The table below lists the band gaps of 15 crystals that contain antimony, calculated with mBJ in VASP. Each crystal structure was first relaxed with r2SCAN, and the calculations were then performed on the relaxed structures. Note the mean atomic mass column: it comes straight from the formula rather than from the calculations.

| crystal | structure | band gap (eV) | mean atomic mass (u) |
|---|---|---|---|
| Ga3Sb2As | Imm2 | 0.78 | 87.94 |
| K2NaSbCl6 | Fm-3m | 3.88 | 43.56 |
| K2CuSbCl6 | Fm-3m | 1.03 | 47.62 |
| Ti4CoIr3Sb4 | P-43m | 1.16 | 109.51 |
| AgSbS2 | R-3m | 0.66 | 73.44 |
| TiIrSb | half-Heusler | 1.16 | 120.62 |
| Al3Ga2InSb6 | P1 | 1.10 | 88.81 |
| Hf4CoIr3Sb4 | P-43m | 1.26 | 153.05 |
| Ti4Co3IrSb4 | P-43m | 0.77 | 87.29 |
| GaIn5Sb3As3 | Cm | 0.00 | 102.82 |
| InCdSbS | R3m | 0.61 | 95.26 |
| ZnSnSb2 | I-42d | 0.42 | 106.90 |
| Ge2Sb2S5 | Cm | 0.35 | 61.01 |
| InAlSb2 | P3m1 | 0.98 | 96.33 |
| Li2BiSbTe4 | Pmma | 0.00 | 106.88 |

No clear trend links the band gap to the mean atomic mass in these results.

Calculations of this kind do not tell us whether all of these crystals can actually be made, and some of them exist only on paper.